The mean nearest-neighbour distance, band gap, ionisation energy and electron affinity of sheets that contain nitrogen from calculation

Below are the mean nearest-neighbour distance, band gap, ionisation energy and electron affinity of 15 sheets that contain nitrogen. They were calculated, not measured. The method was PBEsol, and the program was GPAW.

| crystal | mean nearest-neighbour distance (Å) | band gap (eV) | ionisation energy (eV) | electron affinity (eV) |
|---|---|---|---|---|
| AlB3N4 | 1.497 | 4.2 | 5.667 | 1.5 |
| AlB2N3 | 1.517 | 3.9 | 5.512 | 1.6 |
| Al3BN4 | 1.621 | 3.0 | 5.445 | 2.5 |
| AlN | 1.804 | 3.0 | 5.421 | 2.5 |
| BiPN2F2 | 1.682 | 2.6 | 5.351 | 2.7 |
| BiAsN2F2 | 1.821 | 2.4 | 6.015 | 3.6 |
| BiSbN2F2 | 2.066 | 1.8 | 6.346 | 4.5 |
| B2PN | 1.567 | 1.7 | 5.524 | 3.8 |
| Al4PN3 | 1.871 | 1.6 | 4.933 | 3.3 |
| ZrHfSn2N4Cl4 | 2.296 | 1.4 | 7.029 | 5.6 |
| Al4P3N | 2.029 | 1.2 | 5.295 | 4.1 |
| B2AsN | 1.595 | 1.1 | 5.191 | 4.0 |
| B3P2N | 1.592 | 0.8 | 4.438 | 3.6 |
| ZrIN | 2.440 | 0.7 | 5.075 | 4.4 |
| B2SbN | 1.647 | 0.2 | 4.544 | 4.4 |

The mean nearest-neighbour distance ranges from 1.497 Å for AlB3N4 to 2.440 Å for ZrIN. The table shows a tendency. A larger electron affinity usually comes with a larger mean nearest-neighbour distance. Compare B2PN with AlN. B2PN has the larger electron affinity of the two, 3.8 eV against 2.5 eV. Its mean nearest-neighbour distance is still smaller, 1.567 Å against 1.804 Å. This pair is an exception.